Crystals of two elements: elastic constant C11, elastic constant C12 and transverse speed of sound

Here you find calculated elastic constant C11, elastic constant C12 and transverse speed of sound for 13 crystals of two elements. The method is MACE-MPA-0, and the program is MACE 0.3.16.

| crystal | structure | C11 (GPa) | C12 (GPa) | transverse speed of sound (km/s) |
|---|---|---|---|---|
| SiO2 | rutile | 410.2 | 165.8 | 7.03 |
| MgO | zinc blende | 146.9 | 96.9 | 4.32 |
| Ru3W | Cu3Au type | 507.9 | 225.9 | 3.61 |
| TiNi3 | Cu3Au type | 303.5 | 150.4 | 3.50 |
| Al5Co | P4/mmm | 162.4 | 70.8 | 3.22 |
| Si3Sn | P-4m2 | 119.9 | 41.7 | 3.01 |
| TaMo2 | I4/mmm | 518.3 | 191.1 | 3.00 |
| Si3Sn | R-3m | 120.4 | 60.3 | 2.94 |
| Li2Te | antifluorite | 47.1 | 14.5 | 2.47 |
| TaMo | CsCl type | 467.6 | 172.9 | 2.38 |
| Ca3Cu8 | Im-3m | 97.6 | 43.8 | 2.37 |
| Hf4O | Pm-3m | 182.3 | 121.5 | 2.01 |
| PaPt3 | P6_3/mmc | 326.2 | 198.7 | 1.81 |

The elastic constant C12 spans from 14.5 GPa for Li2Te to 225.9 GPa for Ru3W. Compare the elastic constant C11 and elastic constant C12 columns. Mostly, where the elastic constant C11 is higher, the elastic constant C12 is higher too. Take TaMo and PaPt3. The elastic constant C11 of TaMo is higher (467.6 GPa vs. 326.2 GPa), but its elastic constant C12 is lower (172.9 GPa vs. 198.7 GPa). This goes against the trend.